Here we collect 11 crystals of three elements and list their density of states near the Fermi level, degree of spin polarisation near the Fermi level and maximum atomic spin moment. All values were calculated with RPBE, using SIESTA. Before these calculations, the structures had been relaxed with PBEsol, which is not the method used for the values here.

<table>
<tr><th>crystal</th><th>structure</th><th>DOS within 0.2 eV of the Fermi level (states/eV per atom)</th><th>degree of spin polarisation (%)</th><th>max. spin moment of an atom (μB)</th></tr>
<tr><td>K2OsBr6</td><td>Fm-3m</td><td>0.53</td><td>98.83</td><td>1.313</td></tr>
<tr><td>Co2Ni2Ag</td><td>R-3m</td><td>1.22</td><td>75.09</td><td>1.728</td></tr>
<tr><td>Fe5Co4Ni</td><td>Cmmm</td><td>0.88</td><td>68.93</td><td>2.778</td></tr>
<tr><td>Fe5Co4Ni</td><td>P4/mmm</td><td>0.85</td><td>67.92</td><td>2.803</td></tr>
<tr><td>V2FeRu</td><td>P4/mmm</td><td>1.16</td><td>40.71</td><td>1.439</td></tr>
<tr><td>Ta2FeRu</td><td>P4/mmm</td><td>0.65</td><td>37.69</td><td>1.523</td></tr>
<tr><td>Mn2Fe2Co</td><td>C2/m</td><td>1.23</td><td>26.72</td><td>2.281</td></tr>
<tr><td>MnFePd6</td><td>P4/mmm</td><td>0.69</td><td>21.34</td><td>4.023</td></tr>
<tr><td>VFeO3</td><td>R32</td><td>0.73</td><td>19.08</td><td>3.604</td></tr>
<tr><td>FeNiB</td><td>Fmmm</td><td>0.75</td><td>17.48</td><td>1.867</td></tr>
<tr><td>MgCu3O4</td><td>P3m1</td><td>0.92</td><td>9.51</td><td>0.174</td></tr>
</table>

The density of states near the Fermi level and the maximum atomic spin moment of these crystals do not follow each other in any clear way. It helps to group the crystals. Those that contain cobalt, 4 in all, have a mean density of states near the Fermi level of 1.04 states/eV per atom, while the others come to 0.78 states/eV per atom.